### Crystals that contain magnesium and their calculated band gaps

Calculated values of the band gaps are reported for 8 crystals that contain magnesium. The unnamed code was used throughout, with r2SCAN as the method. The atomic positions and cell parameters had been optimized with PBE before these calculations were performed. The mean atomic mass in the table is not a result of the calculations but follows directly from the chemical formula.

<table>
<tr><th>crystal</th><th>structure</th><th>mean atomic mass (u)</th><th>band gap (eV)</th></tr>
<tr><td>Mg4Ti2SiGeO12</td><td>R3</td><td>24.28</td><td>3.71</td></tr>
<tr><td>MgZn2O3</td><td>Cm</td><td>33.84</td><td>1.89</td></tr>
<tr><td>MgCd2GeO4</td><td>P3m1</td><td>48.22</td><td>0.00</td></tr>
<tr><td>Mg4Bi2O9</td><td>P-3c1</td><td>43.94</td><td>1.58</td></tr>
<tr><td>Sr2MgMoO6</td><td>Fm-3m</td><td>39.15</td><td>2.36</td></tr>
<tr><td>MgMnTe2</td><td>P-4m2</td><td>83.61</td><td>2.52</td></tr>
<tr><td>Mg3ZnSn2O8</td><td>Pm</td><td>35.98</td><td>2.90</td></tr>
<tr><td>Mg2TiGeO6</td><td>R3</td><td>26.51</td><td>3.64</td></tr>
</table>

The band gap ranges from 0.00 eV for MgCd2GeO4 to 3.71 eV for Mg4Ti2SiGeO12. On the whole, crystals with a larger band gap are found to have a lower mean atomic mass. A deviation is observed for MgMnTe2 compared with MgZn2O3. Its band gap is larger (2.52 eV against 1.89 eV), but its mean atomic mass (83.61 u) is higher than that of MgZn2O3 (33.84 u).

These calculations do not reveal whether each of the crystals can be produced. Several of them have so far been described only on paper.